**Computed minimum direct gaps for crystals of three elements**

Using GPAW at the WC level, we calculated the minimum direct gaps of 17 crystals of three elements. The table summarizes the results. All structures had been relaxed with PBE+D3(BJ) prior to these calculations. The mean atomic mass is not a calculated result but follows from the chemical formula.

| crystal | structure | minimum direct gap (eV) | mean atomic mass (u) |
|---|---|---|---|
| AlB3N4 | Imm2 | 2.72 | 14.43 |
| AlB7N8 | Pmm2 | 2.66 | 13.42 |
| WSeS | R3m | 1.81 | 98.29 |
| HfAsI | P3m1 | 1.69 | 126.77 |
| WMo3S8 | P-6m2 | 1.56 | 60.68 |
| WTeSe | R3m | 1.42 | 130.14 |
| WTeSe | P-3m1 | 1.34 | 130.14 |
| WMoSe4 | P-6m2 | 1.30 | 99.28 |
| MoTeSe | R3m | 1.29 | 100.84 |
| AlCuBr4 | C2/m | 1.27 | 68.36 |
| CdSn5O6 | Cm | 1.23 | 66.83 |
| MgSn5O6 | Cm | 1.22 | 59.49 |
| W2TeSe3 | P3m1 | 1.20 | 122.03 |
| Mo2TeSe3 | P3m1 | 1.11 | 92.74 |
| HfTiI8 | P2 | 1.08 | 124.16 |
| GaCuBr4 | C2/m | 0.43 | 75.48 |
| ZrTiS4 | P3m1 | 0.37 | 44.56 |

The minimum direct gap and the mean atomic mass show no clear relation in this table. The mean minimum direct gap is 2.22 eV among the 3 crystals that contain aluminium and 1.22 eV among the others.